Calculations with r2SCAN+rVV10 in VASP 6.6.1 provided the densities of states near the Fermi level of 6 crystals that contain tantalum, which are summarized in the table below. The crystal structures used here had been relaxed beforehand with rev-vdW-DF2. Unlike the other columns, the mean atomic mass is taken from the formula and not from the calculations.

| crystal | structure | mean atomic mass (u) | DOS within 0.2 eV of the Fermi level (states/eV per atom) |
|---|---|---|---|
| TaMoS4 | P-6m2 | 68 | 0.4 |
| TaMoSe4 | P-6m2 | 99 | 0.4 |
| HfTaNbSe6 | P3m1 | 103 | 0.5 |
| TaPtSe4 | P2/m | 115 | 0.5 |
| TaGe2AsTe5 | P3m1 | 115 | 0.6 |
| TaSnTe4 | P-6m2 | 135 | 0.8 |

Averaged over the 3 crystals that contain selenium, the density of states near the Fermi level is 0.5 states/eV per atom. For the remaining crystals the average is 0.6 states/eV per atom. The density of states near the Fermi level and the mean atomic mass tend to rise together: a higher density of states near the Fermi level usually comes with a higher mean atomic mass.